Computed densities of states near the Fermi level for a set of crystals of two elements

The densities of states near the Fermi level given below for 9 crystals of two elements were obtained from LDA calculations performed with GPAW with local orbitals. Structural relaxation had been carried out with r2SCAN before the present calculations. Unlike the other columns, the mean atomic mass is obtained from the formula alone and not from the calculations.

```
crystal           mean atomic mass (u)  DOS within 0.2 eV of the Fermi level (states/eV per atom)
MoS2 (rutile)                     53.4                                                       0.65
Co2Si (P6_3/mmc)                  48.7                                                       0.89
RhB (NiAs type)                   56.9                                                       0.13
Co2Sn (P6_3/mmc)                  78.9                                                       1.78
TeS3 (R-3c)                       55.9                                                       0.58
Si7C (P-4m2)                      26.1                                                       0.04
Si7Sn (P3m1)                      39.4                                                       0.09
MoSe2 (rutile)                    84.6                                                       0.77
Si7C (P3m1)                       26.1                                                       0.10
```

Co2Sn shows the highest density of states near the Fermi level of all entries, 1.78 states/eV per atom. At the other end of the range lies Si7C (P-4m2), with 0.04 states/eV per atom. On the whole, the mean atomic mass tends to be higher where the density of states near the Fermi level is higher. The trend does not hold for Co2Si and RhB. The density of states near the Fermi level is higher for Co2Si (0.89 states/eV per atom) than for RhB (0.13 states/eV per atom), but the mean atomic mass of Co2Si, 48.7 u, is lower than the 56.9 u of RhB. Of the crystals listed, 4 contain silicon. Their density of states near the Fermi level averages 0.28 states/eV per atom, whereas the remaining crystals average 0.78 states/eV per atom.